The table below lists the maximum gap near the Fermi level and maximum atomic spin moment of 13 point defects in crystals that contain oxygen, all calculated with HSE06 in the unnamed code. The crystal structures had been relaxed beforehand with r2SCAN.

| crystal | crystal structure | defect | max. gap near the Fermi level (eV) | max. spin moment of an atom (μB) |
|---|---|---|---|---|
| Ba3ZnN2O | P4/mmm | Si-doped, cell of 28 atoms | 0.875 | 0.20 |
| Ag3SeNO3 | R3c | P-doped, cell of 32 atoms | 1.500 | 0.30 |
| Ba3MgTaNbO9 | P3m1 | Nb interstitial, cell of 31 atoms | 2.129 | 1.35 |
| Mg6NiO8 | Fm-3m | Li interstitial, cell of 61 atoms | 2.171 | 0.89 |
| VS2O8 | R3 | N-doped, cell of 33 atoms | 2.574 | 0.82 |
| Ag2ReTcO8 | I-4 | Ag vacancy (site 1 of 2), cell of 23 atoms | 2.596 | 0.26 |
| Sc2GaInO6 | R3 | Sc vacancy (site 1 of 2), cell of 39 atoms | 2.760 | 0.73 |
| SrTiO3 | I4/mcm | Mn-doped, cell of 40 atoms | 2.846 | 2.71 |
| TiO2 | rutile | 3.12% Br | 3.099 | 0.09 |
| MgSb2O6 | P4_2/mnm | N-doped, cell of 36 atoms | 3.233 | 0.71 |
| Ni2SiO4 | spinel | Cl-doped, cell of 28 atoms | 3.590 | 1.74 |
| Mg2SiO4 | spinel | In-doped, cell of 56 atoms | 4.483 | 0.23 |
| MgBe3O4 | I-42m | Ga-doped, cell of 64 atoms | 5.622 | 0.14 |

In this table there is no clear relation between the maximum atomic spin moment and the maximum gap near the Fermi level. Looking down the maximum atomic spin moment column, the values run from 0.09 μB for TiO2 with 3.12% Br up to 2.71 μB for Mn-doped SrTiO3.